For this report, 7 sheets that contain platinum were studied. Their electron affinity and band gap, as calculated with HSE06@PBE in GPAW, are shown in the table. For the relaxation of the crystal structures, rev-vdW-DF2 was used, a different method from the one behind these values.

<table>
<tr><th>crystal</th><th>form</th><th>electron affinity (eV)</th><th>band gap (eV)</th></tr>
<tr><td>PtS2</td><td>4 layers</td><td>4.87</td><td>1.001</td></tr>
<tr><td>PtSnSe3S</td><td>2 layers</td><td>4.83</td><td>1.149</td></tr>
<tr><td>PtSn3Se8</td><td>2 layers</td><td>4.86</td><td>1.301</td></tr>
<tr><td>PtSnSe2S2</td><td>2 layers</td><td>4.64</td><td>1.318</td></tr>
<tr><td>PtSnP2Se6</td><td>2 layers</td><td>4.44</td><td>1.343</td></tr>
<tr><td>PtSnSe4</td><td>2 layers</td><td>4.55</td><td>1.400</td></tr>
<tr><td>ZnPtO2</td><td>2 layers</td><td>4.56</td><td>2.190</td></tr>
</table>

Among these crystals, the electron affinity is largest for PtS2 (4.87 eV) and smallest for PtSnP2Se6 (4.44 eV). The band gap and the electron affinity tend to move in opposite directions, so a larger band gap usually comes with a smaller electron affinity. ZnPtO2 departs from this tendency: its band gap is larger than that of PtSnP2Se6 (2.190 eV against 1.343 eV), yet its electron affinity is larger (4.56 eV against 4.44 eV). For the crystals that contain sulfur, 3 in total, the mean electron affinity is 4.78 eV. For the rest it is 4.60 eV.